This table gives static permittivities for 13 crystals that contain oxygen. None of these values are measured. They come from r2SCAN calculations carried out in the unnamed plane-wave code. Keep in mind that the mean atomic mass is taken from the formula and is not an outcome of the calculations.

```
crystal    structure  mean atomic mass (u)  static relative permittivity
Li8SO3         Pm-3m                  11.3                             9
SiGeO4            P2                  27.5                             5
TiZn2SnO6         R3                  39.3                            19
SrO2          I4/mmm                  39.9                            12
AlAgO2          R-3m                  41.7                            10
LuYO3             Cm                  62.4                            20
Na3ClO         Pm-3m                  24.1                            15
TiO2            C2/m                  26.6                            30
ZnSiO3           R-3                  28.3                            12
MgO        rock salt                  20.2                            10
ZrSnO3           R3m                  51.6                            23
YAuSO            R3m                  83.5                            10
SnO2        I4_1/amd                  50.2                             9
```

We see no clear trend connecting the mean atomic mass to the static permittivity here. TiO2 has the highest static permittivity in the table (30), and SiGeO4 the lowest (5).